## Crystals of space group Cm: computed density of states near the Fermi level and volume per atom

The table lists density of states near the Fermi level and volume per atom for 19 crystals of space group Cm, calculated at the r2SCAN level with the unnamed plane-wave code. The mean atomic mass needs no calculation of the crystal and is derived from the formula alone.

```
crystal        DOS within 0.2 eV of the Fermi level (states/eV per atom)  mean atomic mass (u)  volume per atom (Å³)
W3Mo2N5                                                             0.50                    81                 10.16
Si3Sn                                                               0.40                    51                 19.96
InAu                                                                0.37                   156                 21.54
NbN                                                                 0.32                    53                 11.95
In3Sn                                                               0.31                   116                 29.49
Ga3Sn                                                               0.24                    82                 22.07
Ta5NbC3                                                             0.23                   115                 13.85
Si6SnC3                                                             0.19                    32                 13.87
In4SbPN2                                                            0.16                    80                 22.21
SiC                                                                 0.14                    20                 10.54
CdCu2SiSeO3                                                         0.13                    49                 13.94
Ga3SbAsPN2                                                          0.11                    58                 17.53
TiW2CN2                                                             0.08                    76                 10.03
W2MoSi5Ge                                                           0.07                    75                 13.67
Ga3BAs3N                                                            0.06                    57                 17.59
In4BiSbP2                                                           0.05                   106                 31.02
Cu2HgSnTeSeS2                                                       0.04                    90                 24.26
Si4Ge3SnC2                                                          0.04                    47                 17.52
SiSn                                                                0.03                    73                 26.89
```

The density of states near the Fermi level of W3Mo2N5, 0.50 states/eV per atom, is the highest density of states near the Fermi level listed, while that of SiSn, 0.03 states/eV per atom, is the lowest density of states near the Fermi level. Knowing the density of states near the Fermi level of a crystal here says little about its volume per atom.